In MACE, with MACE-MPA-0, the mean nearest-neighbour distances were calculated for 14 crystals that contain germanium, and the table reports the results. The column of mean atomic mass needs no calculation, since it follows from the formula.

| crystal | structure | mean nearest-neighbour distance (Å) | mean atomic mass (u) |
|---|---|---|---|
| Si11Ge2SnC2 | Cm | 2.171 | 37 |
| ZrSiGe2S8 | Immm | 2.348 | 43 |
| ZrSi3GeSnN8 | Pm | 1.822 | 34 |
| Sr2RuGeO6 | I4/m | 2.069 | 44 |
| Mg2GeO4 | P-3m1 | 1.872 | 26 |
| Fe2GeSeS2 | Pc | 2.235 | 55 |
| Si4GeSnN8 | Pm | 1.766 | 30 |
| TiSi2GeO8 | C2 | 1.660 | 25 |
| Zn2GeSnO6 | Ima2 | 1.867 | 42 |
| Zr2HfGeO8 | P-4m2 | 2.017 | 47 |
| Ti2Si3Ge | C222 | 2.576 | 42 |
| ZrTiGe2O8 | I-4m2 | 1.817 | 34 |
| Si3Ge6Sn | Cm | 2.433 | 64 |
| Si4Ge2SnC | P3m1 | 2.326 | 49 |

Of all entries, Ti2Si3Ge shows the largest mean nearest-neighbour distance and TiSi2GeO8 the smallest, with 2.576 Å and 1.660 Å respectively. Taken over the whole table, a larger mean nearest-neighbour distance is mostly found together with a higher mean atomic mass. The tendency does not hold for Fe2GeSeS2 and Ti2Si3Ge. Of the two, Fe2GeSeS2 has the higher mean atomic mass (55 u against 42 u), while its mean nearest-neighbour distance is smaller: 2.235 Å against 2.576 Å. Also at odds with the tendency are ZrTiGe2O8 and Mg2GeO4. With 34 u against 26 u, ZrTiGe2O8 has the higher mean atomic mass, while its mean nearest-neighbour distance is smaller (1.817 Å compared with 1.872 Å for Mg2GeO4).